We start from 7 crystals of space group Cm. For each of them the table gives the mean nearest-neighbour distance, lattice parameter b and density, calculated at the rSCAN level with GPAW.

| crystal | mean nearest-neighbour distance (Å) | b (Å) | density (g/cm³) |
|---|---|---|---|
| Ga2AsP | 2.39 | 3.9440 | 4.698 |
| Al2AsP | 2.39 | 3.9415 | 3.067 |
| Cu6SeS5 | 2.22 | 3.7710 | 4.998 |
| Ga4P3N | 2.18 | 3.7076 | 4.427 |
| LuAl2GaO6 | 1.83 | 3.1182 | 5.856 |
| ScAl2GaO6 | 1.82 | 3.0545 | 4.128 |
| Cu6SeO5 | 1.88 | 2.9256 | 6.144 |

Crystals with a larger lattice parameter b mostly have a larger mean nearest-neighbour distance as well, although this is a tendency rather than a strict rule. The tendency does not hold for LuAl2GaO6 and Cu6SeO5. The lattice parameter b of LuAl2GaO6 is larger, 3.1182 Å against 2.9256 Å, but its mean nearest-neighbour distance, 1.83 Å, is smaller than that of Cu6SeO5, 1.88 Å.